# Crystals of space group P3m1 and their mean nearest-neighbour distance, density and formation energy

Calculations with PBE, run in GPAW, provide the mean nearest-neighbour distance, density and formation energy of the 7 crystals of space group P3m1 listed below. Unlike the other columns, the mean atomic mass is determined by the formula alone and was not calculated.

| crystal | mean nearest-neighbour distance (Å) | density (g/cm³) | formation energy (eV/atom) | mean atomic mass (u) |
|---|---|---|---|---|
| Ga2Cu9Au | 2.586 | 9.31 | 0.03 | 75.7 |
| TiSi7C8 | 1.908 | 3.25 | -0.20 | 21.3 |
| HgSbS2 | 2.587 | 5.36 | 0.04 | 96.6 |
| VW2Mo3C6 | 2.180 | 10.49 | -0.19 | 64.9 |
| Ta2Si3C5 | 1.962 | 6.96 | -0.04 | 50.6 |
| Si3Ge4Sn2C | 2.360 | 4.62 | 0.38 | 62.4 |
| MgZn5Sn2Te8 | 2.735 | 5.00 | -0.38 | 100.6 |

The mean nearest-neighbour distance ranges from 1.908 Å for TiSi7C8 to 2.735 Å for MgZn5Sn2Te8. A larger mean nearest-neighbour distance is usually accompanied by a higher mean atomic mass in this table. Not every pair follows the trend. Si3Ge4Sn2C, whose mean nearest-neighbour distance is larger than that of VW2Mo3C6 (2.360 Å versus 2.180 Å), has a mean atomic mass of 62.4 u, which is lower than the 64.9 u found for VW2Mo3C6.